Calculated values for films that contain vanadium: work function, net spin moment per atom and mean nearest-neighbour distance

Each of the 7 films that contain vanadium in the table has been treated with PBE in Quantum ESPRESSO, and the work function, net spin moment per atom and mean nearest-neighbour distance given there are the results of these calculations.

```
crystal        crystal structure                    film  work function (eV)  net moment per atom (μB)  mean nearest-neighbour distance (Å)
V2SO3(100)                     –   9 Å, S at the surface               5.893                       0.3                                 1.92
VNiSi(110)          half-Heusler                   3.9 Å               4.405                       0.3                                 2.27
VMnN2(11-20)                R-3m                   7.2 Å               4.141                       0.8                                 1.96
V3Mn2O10(001)                  –  7 Å, Mn at the surface               4.783                       0.6                                 1.85
VO2(001)                P4_2/mnm                   7.1 Å               4.808                       0.2                                 1.83
VMnBi2(11-20)              P-3m1                   8.4 Å               4.330                       1.5                                 2.79
TiVO4(100)                 I-4m2                   3.8 Å               4.805                       0.1                                 1.82
```

At the upper end of the work function values stands V2SO3(100) with 5.893 eV. The lower end is held by VMnN2(11-20), with 4.141 eV. Crystals with a larger net spin moment per atom tend to have a smaller work function. A comparison of V2SO3(100) with TiVO4(100) runs the other way. With 0.3 μB against 0.1 μB, the net spin moment per atom of V2SO3(100) is larger, while its work function, 5.893 eV against 4.805 eV, is larger. The 4 crystals that contain oxygen have a mean work function of 5.072 eV, compared with 4.292 eV for the rest.